### Comparing outward shift of the neighbours and maximum shift of a host atom across aluminium vacancies

Below are 14 aluminium vacancies. Their outward shift of the neighbours and maximum shift of a host atom come from calculations with MEAM, run in LAMMPS 22 Jul 2025.

```
crystal    crystal structure                                                                                 defect  mean outward shift of neighbours (Å)  max. shift of a host atom (Å)
AlCo               CsCl type                                                           Al vacancy, cell of 31 atoms                                  0.17                           0.17
Al                  P6_3/mmc                                             Al vacancy (site 2 of 2), cell of 35 atoms                                 -0.03                           0.04
Al5Ni2                  C2/m                                  Al vacancy (next to 10 Al and 2 Ni), cell of 27 atoms                                 -0.02                           0.05
Al2Ni                  P-3m1                                                           Al vacancy, cell of 26 atoms                                 -0.03                           0.09
Al2Pt           antifluorite                                                           Al vacancy, cell of 23 atoms                                 -0.19                           0.19
AlPt               CsCl type                                                           Al vacancy, cell of 31 atoms                                 -0.03                           0.04
Ti4Al11Ni               P4mm                                             Al vacancy (site 7 of 7), cell of 31 atoms                                  0.00                           0.07
AlFe3             Cu3Au type                                                           Al vacancy, cell of 31 atoms                                  0.01                           0.01
Al3Ni                   Cmmm                                  Al vacancy (next to 10 Al and 2 Ni), cell of 31 atoms                                 -0.04                           0.08
AlN              zinc blende                                                           Al vacancy, cell of 31 atoms                                  0.28                           0.28
Al3Ni2                 P-3m1                                             Al vacancy (6-fold site), cell of 29 atoms                                  0.11                           0.11
Al3Pt2                 P-3m1  Al vacancy (11-fold site), −0.8% biaxial strain in the (0001) plane, cell of 44 atoms                                 -0.02                           0.38
MgAl2                 I4/mmm                                                           Al vacancy, cell of 26 atoms                                 -0.01                           0.07
TiAl3                   C2/m                                           Al vacancy (next to 12 Al), cell of 23 atoms                                 -0.01                           0.05
```

Of all the crystals here, the Al vacancy in AlN has the largest outward shift of the neighbours, with 0.28 Å. The smallest outward shift of the neighbours is found for the Al vacancy in Al2Pt, with -0.19 Å. Knowing the outward shift of the neighbours of a crystal here tells us little about its maximum shift of a host atom. The two are not clearly related.